**Summary: formation energy, elastic constant C44 and transverse speed of sound of crystals of two elements**

The table lists the formation energy, elastic constant C44 and transverse speed of sound of 16 crystals of two elements, which I calculated with SevenNet-0 in SevenNet 0.13.0.

| crystal | structure | formation energy (eV/atom) | C44 (GPa) | transverse speed of sound (km/s) |
|---|---|---|---|---|
| Si5Sn3 | R3 | 0.31 | 12 | 1.62 |
| In2Co3 | P-3m1 | 0.19 | 31 | 1.65 |
| V3Cu2 | I4/mmm | 0.06 | 36 | 2.49 |
| KP2 | cubic Laves | 0.05 | 27 | 3.02 |
| Ge3Sn5 | P-43m | 0.04 | 12 | 1.48 |
| CoNi8 | I4/mmm | 0.02 | 114 | 3.00 |
| NbC | zinc blende | 0.00 | 39 | 2.54 |
| MoC | WC type | -0.08 | 150 | 3.99 |
| V3Ni | Pm-3n | -0.19 | 43 | 2.47 |
| TaMo | CsCl type | -0.30 | 39 | 1.76 |
| TiMo | CsCl type | -0.37 | 31 | 2.16 |
| LaAl2 | cubic Laves | -0.52 | 12 | 1.77 |
| Hf2P | P-62m | -0.96 | 67 | 2.10 |
| AlN | zinc blende | -1.44 | 151 | 5.52 |
| ZnO | zinc blende | -1.46 | 61 | 2.57 |
| RbCl | rock salt | -2.02 | 5 | 1.65 |

The formation energy and the elastic constant C44 do not appear to be related in any clear way here. With a formation energy of -1.44 eV/atom for AlN and -1.46 eV/atom for ZnO, the two are close, yet the elastic constant C44 differs clearly: 151 GPa against 61 GPa. The highest formation energy I found is that of Si5Sn3 (0.31 eV/atom). The lowest formation energy is that of RbCl (-2.02 eV/atom).